The table lists the ionisation energy, electron affinity and minimum direct gap of 16 films with (11-20) faces, calculated with PW91 in SIESTA. Before the property calculations, each structure was relaxed with PBEsol.

```
crystal            crystal structure             film  ionisation energy (eV)  electron affinity (eV)  minimum direct gap (eV)
KNaI2(11-20)                    R-3m            9.4 Å                   5.243                    1.55                      3.7
K4ZnAsP(11-20)                   R3m            8.5 Å                   2.378                    2.01                      0.4
AlBN2(11-20)                     R3m            7.1 Å                   4.821                    2.84                      2.3
MgSe(11-20)                 wurtzite            6.3 Å                   5.994                    2.99                      3.0
Si(11-20)                   P6_3/mmc  7.7 Å, H-capped                   5.000                    3.26                      2.0
TiSiC2(11-20)                 P6_3mc            6.4 Å                   4.191                    3.35                      0.9
Mg3HgTe3S(11-20)                P3m1            8.9 Å                   5.423                    3.40                      2.0
ScZnInO4(11-20)                  R3m            5.1 Å                   5.294                    3.46                      1.8
GaIn2SbAs2(11-20)               P3m1            4.3 Å                   4.992                    3.52                      1.7
AlGa2AsP2(11-20)                P3m1            3.9 Å                   5.471                    3.57                      2.1
In2SbP(11-20)                   P3m1            8.7 Å                   4.868                    3.66                      1.2
Cd4HgTe5(11-20)                  R3m            9.2 Å                   5.149                    3.69                      1.5
VGaC2(11-20)                  P6_3mc            5.0 Å                   4.331                    3.98                      0.5
HgCdSe2(11-20)                  P3m1            8.7 Å                   5.580                    4.21                      1.4
ZnSnSbAs(11-20)                  R3m            8.5 Å                   4.633                    4.34                      0.6
Ga2AsN(11-20)                   P3m1            5.4 Å                   5.012                    4.40                      1.0
```

- The highest ionisation energy in the table belongs to MgSe(11-20) (5.994 eV), the lowest ionisation energy to K4ZnAsP(11-20) (2.378 eV).
- Crystals with a higher ionisation energy tend to have a larger minimum direct gap as well.
- HgCdSe2(11-20) runs against this trend: its ionisation energy is higher than that of AlBN2(11-20) (5.580 eV against 4.821 eV), yet its minimum direct gap is smaller (1.4 eV against 2.3 eV).